Films with (11-20) faces compared by work function and density of states near the Fermi level

Using PBEsol+D3(BJ) in Quantum ESPRESSO, work function and density of states near the Fermi level were calculated for 6 films with (11-20) faces, and the table gives the results. The crystal structures were relaxed beforehand with another method, PBEsol.

| crystal | crystal structure | film | work function (eV) | DOS within 0.2 eV of the Fermi level (states/eV per atom) |
|---|---|---|---|---|
| GaInSbN(11-20) | R3m | 9.7 Å | 4.30 | 0.123 |
| Ca2LaSi6(11-20) | – | 12 Å, La at the surface | 3.77 | 0.291 |
| BaCa2Si6(11-20) | – | 12 Å, Ba at the surface | 3.03 | 0.255 |
| CaSi2(11-20) | – | 12 Å, Ca at the surface | 3.99 | 0.219 |
| SrCa2Si6(11-20) | – | 12 Å, Sr at the surface | 3.49 | 0.220 |
| S(11-20) | Pm-3m | 12.5 Å | 5.19 | 0.469 |

Of the crystals in the table, S(11-20) has the highest density of states near the Fermi level, 0.469 states/eV per atom, and GaInSbN(11-20) the lowest density of states near the Fermi level, 0.123 states/eV per atom. Across the table, the work function and the density of states near the Fermi level vary without a clear connection.